## Transverse speed of sound, linear thermal expansion coefficient at 300 K, band gap and heat capacity at 300 K in a set of crystals that contain potassium

This table reports calculated transverse speed of sound, linear thermal expansion coefficient at 300 K, band gap and heat capacity at 300 K for 6 crystals that contain potassium. The calculations were made with PBEsol in VASP 6.6.1.

| crystal | transverse speed of sound (km/s) | linear thermal expansion at 300 K (×10⁻⁶/K) | band gap (eV) | isobaric heat capacity at 300 K (J/(K·mol of atoms)) |
|---|---|---|---|---|
| KW3 (Fm-3m) | 1.998 | 11.0 | 0.000 | 25.19 |
| K4HgP2 (R-3m) | 1.778 | 26.7 | 0.982 | 24.75 |
| KAgF4 (I4/mcm) | 1.676 | 35.3 | 1.811 | 22.50 |
| KNaSe (half-Heusler) | 1.785 | 30.4 | 2.040 | 25.22 |
| K4I3Br (Pm-3m) | 1.446 | 44.9 | 3.933 | 26.35 |
| KNa3F4 (Pm-3m) | 3.101 | 39.6 | 5.526 | 24.72 |

As a tendency, the linear thermal expansion coefficient at 300 K and the band gap rise together: the crystals whose linear thermal expansion coefficient at 300 K is larger are mostly those whose band gap is larger. Compared with KNaSe, KAgF4 has a larger linear thermal expansion coefficient at 300 K, 35.3 ×10⁻⁶/K against 30.4 ×10⁻⁶/K. Its band gap, however, is smaller: 1.811 eV for KAgF4 and 2.040 eV for KNaSe. At 5.526 eV, the band gap of KNa3F4 is the largest in the set. The smallest band gap belongs to KW3, with 0.000 eV.